**Volume per atom, bulk modulus and elastic constant C11: crystals that contain aluminium**

Here are 6 crystals that contain aluminium. The volume per atom, bulk modulus and elastic constant C11 in each row come from PET-OMAD-S calculations run in UPET 0.3.1.

```
crystal     structure  volume per atom (Å³)  bulk modulus (GPa)  C11 (GPa)
ZrAlC2         P4/mmm                  11.5                 195        385
NbAl7Rh3W        P312                  14.8                 153        239
Y3AlN4           P3m1                  15.8                 107        165
AlGaHgS4          I-4                  22.1                  40         61
ScAl2Sb3        P-6m2                  23.5                  66         93
AlIn2Sb2As      I-4m2                  30.5                  49         87
```

The bulk modulus ranges from 40 GPa for AlGaHgS4 up to 195 GPa for ZrAlC2. Sorted by bulk modulus, the crystals stand in exactly the same order as sorted by elastic constant C11, with no exception.